Listed are 9 crystals that contain copper with their minimum direct gaps, as calculated with HSE06 in VASP. Before the calculations, each structure was relaxed with PBE. The mean atomic mass column follows directly from each formula and was not calculated.

```
crystal,structure,minimum direct gap (eV),mean atomic mass (u)
Cs2CuAsBr6,Fm-3m,2.3,88
AlCuTe2,I-42d,1.9,86
Cu4SnAs10,R3m,1.0,75
Al2Cu2TeSe3,C2,2.0,68
Cu6Hg3As4S12,R3,1.2,67
AlCuSe2,I-42d,2.1,62
GaInCu2O4,P-3m1,2.8,47
AlCuS2,I-42d,3.0,39
LiCuCl2,P4/mmm,4.1,35
```

The minimum direct gap and the mean atomic mass largely run against each other: a larger minimum direct gap usually comes with a lower mean atomic mass. The trend does not hold for Cs2CuAsBr6 and Cu6Hg3As4S12. With 2.3 eV against 1.2 eV, the minimum direct gap of Cs2CuAsBr6 is larger, while its mean atomic mass, 88 u against 67 u, is higher. Down the group, the minimum direct gap declines steadily: AlCuS2 3.0 eV, AlCuSe2 2.1 eV, AlCuTe2 1.9 eV. Calculations of this kind do not show whether all of these crystals can be made, and some exist only on paper.